Computed maximum atomic spin moment and maximum gap near the Fermi level for point defects in crystals that contain oxygen

This entry gives the calculated maximum atomic spin moment and maximum gap near the Fermi level for 8 point defects in crystals that contain oxygen, obtained with PBE0 in VASP 6.6.1. The crystal structures come from an earlier relaxation with a different method, PBEsol.

| crystal | crystal structure | defect | max. spin moment of an atom (μB) | max. gap near the Fermi level (eV) |
|---|---|---|---|---|
| SiO2 | P3_121 | 16.7% Sb | 0.2 | 2.58 |
| Sc2O3 | R-3c | 25% Sn | 0.4 | 2.66 |
| ZnO | wurtzite | 12.5% N | 0.4 | 1.52 |
| ZrHf2TiO8 | P-42m | Li interstitial, cell of 25 atoms | 0.5 | 3.65 |
| TiSi3O8 | Immm | F-doped, cell of 36 atoms | 0.6 | 3.00 |
| GeSnO4 | Cmmm | N-doped, cell of 24 atoms | 0.6 | 3.62 |
| ZrO2 | Pca2_1 | 25% Nb | 0.8 | 3.15 |
| MnO | R-3m | Mn vacancy, −3.6% biaxial strain in the (0001) plane, cell of 27 atoms | 4.5 | 2.26 |

In these crystals, the maximum atomic spin moment does not follow the maximum gap near the Fermi level in any clear way. The maximum gap near the Fermi level ranges from 1.52 eV for ZnO with 12.5% N to 3.65 eV for the Li interstitial in ZrHf2TiO8.